The band gap and electron affinity of 8 films with (10-10) faces were calculated with HSE06@PBE in GPAW 26.7.0, and the results are collected in the following table. All values refer to crystal structures that had been relaxed with PBE in an earlier step.

| crystal | crystal structure | film | band gap (eV) | electron affinity (eV) |
|---|---|---|---|---|
| LuF3(10-10) | P-3m1 | 10.1 Å | 9.204 | 1.9 |
| CsTlI2(10-10) | P-3m1 | 13.5 Å | 3.609 | 2.5 |
| MgTe(10-10) | – | 12 Å, Te at the surface | 3.187 | 3.1 |
| ZnS(10-10) | – | 13 Å, S at the surface | 3.302 | 3.5 |
| GaP(10-10) | wurtzite | 13.4 Å | 2.068 | 3.6 |
| Ga5InAs3P3(10-10) | P31m | 18.1 Å | 1.588 | 3.7 |
| NaNbS2(10-10) | P6_3/mmc | 5.9 Å | 0.586 | 3.7 |
| MgZn5O6(10-10) | P31m | 14.8 Å | 3.050 | 4.7 |

Electron affinity and band gap are negatively correlated in this set: crystals whose electron affinity is larger mostly have a smaller band gap. This does not apply to every pair. MgZn5O6(10-10) has a larger electron affinity than Ga5InAs3P3(10-10) (4.7 eV and 3.7 eV) and nevertheless a larger band gap (3.050 eV and 1.588 eV). Among these crystals, MgZn5O6(10-10) has the largest electron affinity (4.7 eV) and LuF3(10-10) the smallest electron affinity (1.9 eV).